Here we have 9 single layers, and for each one the table lists the minimum direct gap and energy above the bulk, all calculated with PBE+D3(BJ) in the unnamed plane-wave code.

| crystal | minimum direct gap (eV) | energy above the bulk (J/m²) |
|---|---|---|
| CaAsTe3 | 0.8 | 0.3 |
| GaIn3Se4 | 1.7 | 0.3 |
| LaBiI2O2 | 2.1 | 0.3 |
| Sn3Se2S4 | 1.5 | 0.3 |
| ZrHfSn2S8 | 1.5 | 0.3 |
| PdPtCl4 | 1.3 | 0.4 |
| Zr3HfS8 | 1.1 | 0.4 |
| W4SeS7 | 1.9 | 0.6 |
| Pt4Se7S | 1.5 | 0.6 |

As for minimum direct gap and energy above the bulk, I can't see a clear link between them in these numbers. If we look down the minimum direct gap column, LaBiI2O2 has the largest minimum direct gap, 2.1 eV, while CaAsTe3 has the smallest minimum direct gap, 0.8 eV.